This table collects calculated densities of states near the Fermi level for 14 crystals of space group Pmmm, obtained with PBEsol in FLEUR MaX-R8.1. Structure relaxation had been done separately with PBE. The mean atomic mass follows from the chemical formula alone.

\begin{tabular}{lrr}
\hline
crystal & mean atomic mass (u) & DOS within 0.2 eV of the Fermi level (states/eV per atom) \\
\hline
MnFeNiPt & 91 & 1.1 \\
ZrTiSi2 & 49 & 0.5 \\
ZrVSi2 & 50 & 0.8 \\
Co2NiPt & 93 & 1.1 \\
HfAlB4 & 41 & 0.1 \\
Ce4CdCu2Au & 125 & 2.2 \\
CoAgRu2 & 92 & 1.4 \\
Hf2RuWN4 & 87 & 0.6 \\
Co2PdPt & 105 & 1.2 \\
HfVSi2 & 71 & 0.7 \\
Fe2NiPt & 91 & 0.7 \\
MgMn2Al4Ni & 38 & 0.5 \\
TiVSi2 & 39 & 0.7 \\
Ta3Al5 & 85 & 0.5 \\
\hline
\end{tabular}

Among these crystals, the density of states near the Fermi level is highest for Ce4CdCu2Au (2.2 states/eV per atom) and lowest for HfAlB4 (0.1 states/eV per atom). As a tendency, the density of states near the Fermi level increases with the mean atomic mass. Ta3Al5 has a higher mean atomic mass than TiVSi2, 85 u against 39 u. Its density of states near the Fermi level is nevertheless lower, 0.5 states/eV per atom against 0.7 states/eV per atom. The tendency likewise fails for Hf2RuWN4 and ZrVSi2. With 87 u, Hf2RuWN4 exceeds ZrVSi2 (50 u) in mean atomic mass, yet the density of states near the Fermi level of Hf2RuWN4 (0.6 states/eV per atom) is lower than that of ZrVSi2 (0.8 states/eV per atom).